## Computed formation energies for crystals of space group Cmmm that contain silicon

This table holds calculated formation energies for 10 crystals of space group Cmmm that contain silicon, obtained with r2SCAN in GPAW 26.7.0. The mean atomic mass needed no calculation beyond the formula. These calculations did not show whether all of these crystals can be made, and some exist only on paper.

| crystal | mean atomic mass (u) | formation energy (eV/atom) |
|---|---|---|
| LaYPt4Si4 | 112.0 | -1.075 |
| TaWSi4 | 79.5 | -0.332 |
| HfWSi4 | 79.1 | -0.249 |
| NbW3Si8 | 72.4 | -0.336 |
| NbWSi4 | 64.8 | -0.368 |
| VWSi4 | 57.9 | -0.348 |
| TiWSi4 | 57.3 | -0.339 |
| CoNiRu2Si4 | 54.0 | -0.332 |
| CoNi4PdSi12 | 41.0 | -0.325 |
| SiGeO4 | 27.5 | -2.289 |

The lowest formation energy in the table belonged to SiGeO4 (-2.289 eV/atom), the highest to HfWSi4 (-0.249 eV/atom). We saw no clear link between the mean atomic mass and the formation energy of these crystals.

For VWSi4 -0.348 eV/atom, NbWSi4 -0.368 eV/atom, TaWSi4 -0.332 eV/atom, the formation energy did not follow the step down the group in a consistent way. The mean formation energy was -0.329 eV/atom for the 6 crystals that contain tungsten, against -1.005 eV/atom for the rest.